# Results: electron affinity, surface energy and minimum direct gap for films with (110) faces

For 11 films with (110) faces I calculated the electron affinity, surface energy and minimum direct gap with PBEsol, using GPAW 26.7.0. The results are in the table.

| crystal | crystal structure | film | electron affinity (eV) | surface energy (J/m²) | minimum direct gap (eV) |
|---|---|---|---|---|---|
| PbCl2(110) | fluorite | 4.9 Å | 3.261 | 0.12 | 3.82 |
| GeSnO4(110) | I4_1md | 4.6 Å | 6.110 | 1.06 | 2.11 |
| Na2PtH6(110) | Fm-3m | 5.1 Å | 2.017 | 0.27 | 4.13 |
| BP(110) | zinc blende | 6.4 Å | 5.234 | 2.19 | 1.46 |
| CsCl(110) | CsCl type | 11.5 Å | 0.966 | 0.17 | 4.48 |
| AlAs(110) | zinc blende | 6.0 Å | 5.149 | 0.86 | 0.52 |
| BaS(110) | rock salt | 11.2 Å | 2.195 | 0.73 | 1.54 |
| YVO4(110) | I4_1/amd | 10.1 Å | 4.833 | 0.81 | 2.73 |
| KNaLi2Te2(110) | Pmma | 9.3 Å | 2.218 | 0.35 | 2.06 |
| GaP(110) | zinc blende | 9.7 Å | 4.461 | 0.87 | 1.61 |
| RbCl(110) | CsCl type | 16.5 Å | 1.136 | 0.19 | 4.36 |

- Of all entries, BP(110) comes out with the highest surface energy (2.19 J/m²). The lowest surface energy is that of PbCl2(110), at 0.12 J/m².
- On the whole, the surface energy is higher where the electron affinity is larger.
- I note PbCl2(110) against Na2PtH6(110) as an exception: the electron affinity is 3.261 eV vs. 2.017 eV, so the electron affinity of PbCl2(110) is larger, while its surface energy, 0.12 J/m², is lower than the 0.27 J/m² I get for Na2PtH6(110).
- Taking only the 3 crystals that contain chlorine, I get a mean surface energy of 0.16 J/m², against 0.89 J/m² for all other entries.